### Formation energy, bulk modulus and shear modulus across a set of crystals that contain zirconium

The table gives calculated values of the formation energy, bulk modulus and shear modulus for 9 crystals that contain zirconium. The calculations were done in UPET with PET-OMAD-S.

| crystal | structure | formation energy (eV/atom) | bulk modulus (GPa) | shear modulus (GPa) |
|---|---|---|---|---|
| Zr2Hf5N7 | C2/m | -1.956 | 259.2 | 149.78 |
| ZrHfTiN3 | P3m1 | -1.936 | 248.1 | 142.09 |
| Ca2ZrSnS6 | P2_1/c | -1.437 | 66.2 | 30.31 |
| ZrPtSi2 | Pmn2_1 | -0.804 | 162.2 | 63.34 |
| ZrTiPd2Si4 | Pm | -0.586 | 139.8 | 37.20 |
| Zr2WMoSi4Ge4 | Pmm2 | -0.345 | 150.9 | 90.14 |
| ZrHf3 | Imm2 | -0.001 | 94.9 | 42.09 |
| ZrHf5 | P-6m2 | 0.010 | 101.5 | 45.22 |
| ZrSn3C4 | P-43m | 0.582 | 131.1 | 56.37 |

As a rough trend, the shear modulus is higher for crystals whose bulk modulus is higher. ZrTiPd2Si4 and ZrHf5 go against this tendency. ZrTiPd2Si4 has the higher bulk modulus of the two (139.8 GPa against 101.5 GPa), but its shear modulus (37.20 GPa) is lower than that of ZrHf5 (45.22 GPa). Taking only the 4 crystals that contain hafnium, the mean shear modulus comes out as 94.80 GPa, compared with 55.47 GPa for the remaining ones.